The table below covers 12 crystals that contain oxygen and gives the elastic constant C11 and formation energy of each. SevenNet-l3i5 calculations in SevenNet supply every value.

| crystal | structure | C11 (GPa) | formation energy (eV/atom) |
|---|---|---|---|
| Hf2NbO6 | P-3m1 | 379.04 | −3.040 |
| ZrNbO4 | R-3m | 330.10 | −2.742 |
| Ba3Nb2PbO9 | P-3m1 | 166.80 | −2.559 |
| ScInO3 | R-3 | 267.82 | −2.528 |
| Sr2NbAsO6 | P4/mmm | 261.83 | −2.346 |
| LuYBi2O6 | P3m1 | 186.80 | −2.318 |
| CaTeO4 | I4_1/a | 125.99 | −1.730 |
| NbRuPb2O6 | P4/mmm | 281.06 | −1.490 |
| CdSnO3 | R32 | 213.84 | −1.386 |
| Al4CN2O | I-42m | 233.19 | −1.350 |
| RbO3 | I4/mcm | 23.02 | −0.643 |
| HgBiO2 | P6_3/mmc | 101.85 | −0.633 |

Hf2NbO6 has the highest elastic constant C11 in the table, at 379.04 GPa, and RbO3 has the lowest, at 23.02 GPa. A higher elastic constant C11 generally goes with a lower formation energy in this table. NbRuPb2O6 and Ba3Nb2PbO9 run against this tendency: NbRuPb2O6 has the higher elastic constant C11 (281.06 GPa against 166.80 GPa), yet its formation energy is higher (−1.490 eV/atom against −2.559 eV/atom). The 5 crystals that contain niobium have a mean elastic constant C11 of 283.77 GPa. The others average 164.64 GPa.